### Numerical results for point defects in crystals that contain indium: change in volume per atom and distance to the site's neighbours

For 9 point defects in crystals that contain indium, the change in volume per atom and distance to the site's neighbours were calculated with PBEsol, using VASP 6.6.1, and are listed below.

| crystal | crystal structure | defect | change in volume (%) | mean distance to neighbours (Å) |
|---|---|---|---|---|
| YSc3In3N7 | R3m | 14.3% O | 3.1 | 2.53 |
| AlInSbAs | P3m1 | 11.1% Te | 2.0 | 2.85 |
| AlGaInAs3 | P3m1 | Sn-doped, cell of 24 atoms | 1.3 | 2.63 |
| AlGaIn2N4 | I-4 | 25% Cd | 0.5 | 2.22 |
| AlIn5N6 | Cm | Sn-doped, cell of 36 atoms | 0.4 | 2.10 |
| GaIn2As3 | P3m1 | 5.56% Ge | -0.4 | 2.48 |
| InCuSe2 | I-42d | Ge-doped, cell of 32 atoms | -0.5 | 2.57 |
| AlGaIn2Sb4 | R3m | Zn-doped, cell of 32 atoms | -0.6 | 2.64 |
| NaInSe2 | R-3m | 25% Ti | -2.4 | 2.62 |

In the table, the distance to the site's neighbours of AlInSbAs with 11.1% Te (2.85 Å) is the largest, and that of Sn-doped AlIn5N6 (2.10 Å) the smallest. Within this table, knowing the change in volume per atom of a crystal does not indicate its distance to the site's neighbours.